## Maximum atomic spin moment, Fermi velocity and density of states near the Fermi level of crystals of space group Pmmm

Listed below are 10 crystals of space group Pmmm together with their maximum atomic spin moment, Fermi velocity and density of states near the Fermi level. All values were obtained from PW91 calculations performed in FLEUR. All calculations start from structures previously relaxed with PBE.

```
crystal   max. spin moment of an atom (μB)  mean Fermi velocity (×10⁵ m/s)  DOS within 0.2 eV of the Fermi level (states/eV per atom)
MnZnPd2                                3.9                            6.30                                                        0.3
MnFeNiPd                               3.4                            3.09                                                        1.0
MnCoNiPd                               3.4                            2.77                                                        1.1
LiMnFeNi                               3.4                            2.98                                                        0.8
MnFeCoNi                               3.2                            2.43                                                        1.0
FeNiPdPt                               3.2                            3.01                                                        0.9
MnFeNiCu                               3.0                            3.17                                                        0.9
FeCoNiPd                               3.0                            3.46                                                        0.7
FeCoNiPt                               2.9                            3.44                                                        0.7
CoNiPdRu                               1.8                            2.60                                                        1.4
```

No systematic connection between the maximum atomic spin moment and the density of states near the Fermi level is apparent in these data. Separating the 6 crystals that contain manganese from the others gives mean values of the maximum atomic spin moment of 3.4 μB and 2.7 μB, respectively. Values of the maximum atomic spin moment lie between 1.8 μB, for CoNiPdRu, and 3.9 μB, for MnZnPd2.

The data set includes crystals that exist only on paper. Whether each of them can be made is not something these calculations reveal.